# Calculated values of Debye temperature, lattice parameter a and longitudinal speed of sound across crystals with the half-Heusler structure

The table below lists the calculated Debye temperature, lattice parameter a and longitudinal speed of sound of 11 crystals with the half-Heusler structure. All values were obtained with PBE in CP2K.

```
crystal  elastic Debye temperature (K)  a (Å)  longitudinal speed of sound (km/s)
LaPtBi                          195.78   7.00                                3.41
YPdBi                           235.13   6.76                                3.85
YPtSb                           263.22   6.63                                4.21
LuNiBi                          246.01   6.44                                3.64
ScPtSb                          288.33   6.41                                4.49
LuNiSb                          302.96   6.30                                4.31
TaRuSb                          306.68   6.21                                4.90
TiOsTe                          297.65   6.19                                4.83
TiRuTe                          317.21   6.17                                5.23
NbPtSi                          220.13   6.02                                4.72
TiNiSn                          385.87   5.98                                5.44
```

The values of the lattice parameter a span from 5.98 Å, found for TiNiSn, to 7.00 Å, found for LaPtBi. There is a broad tendency for the lattice parameter a to be smaller in crystals whose longitudinal speed of sound is higher.

Compare TaRuSb with NbPtSi. The longitudinal speed of sound is higher for TaRuSb (4.90 km/s against 4.72 km/s), but the lattice parameter a of TaRuSb is larger (6.21 Å against 6.02 Å). Of the entries, 3 crystals contain bismuth, and their mean lattice parameter a is 6.73 Å, whereas the remaining crystals average 6.24 Å.